### Crystals of space group P4/mmm: Fermi velocity, minimum optical phonon frequency and maximum zone-centre phonon frequency without LO shift

Listed here are 14 crystals of space group P4/mmm together with their Fermi velocity, minimum optical phonon frequency and maximum zone-centre phonon frequency without LO shift, each value having been calculated at the PBEsol level in VASP 6.6.1.

| crystal | mean Fermi velocity (×10⁵ m/s) | min. optical phonon at Γ (cm⁻¹) | max. phonon at Γ, no LO shift (cm⁻¹) |
|---|---|---|---|
| Co2RuMo | 3.25 | 147.40 | 239 |
| NaCdO2 | 1.92 | 140.13 | 449 |
| AgRu | 3.77 | 130.24 | 215 |
| TaAl3 | 5.90 | 78.35 | 295 |
| NbCu2Ir | 3.47 | 126.84 | 241 |
| TaRhW2 | 4.09 | 104.10 | 221 |
| TiTaMo2 | 4.60 | 121.28 | 284 |
| CsBi | 8.79 | 58.46 | 90 |
| VIr | 4.49 | 178.01 | 248 |
| Ta3Nb | 5.20 | 99.66 | 195 |
| CrMoN2 | 3.78 | −236.52 | 511 |
| PdRh | 3.59 | 178.83 | 233 |
| NbCu | 5.44 | 180.01 | 237 |
| NbZn | 6.07 | 180.20 | 254 |

Of all the entries, CsBi shows the highest Fermi velocity (8.79 ×10⁵ m/s) and NaCdO2 the lowest (1.92 ×10⁵ m/s). Knowing the Fermi velocity of a crystal in the table gives little indication of its maximum zone-centre phonon frequency without LO shift. A similar Fermi velocity does not imply a similar maximum zone-centre phonon frequency without LO shift: AgRu and CrMoN2 have Fermi velocities of 3.77 ×10⁵ m/s and 3.78 ×10⁵ m/s but maximum zone-centre phonon frequencies without LO shift of 215 cm⁻¹ and 511 cm⁻¹. The negative entries among the phonon frequencies represent imaginary modes, and a structure that has them is not stable in the form for which they were computed.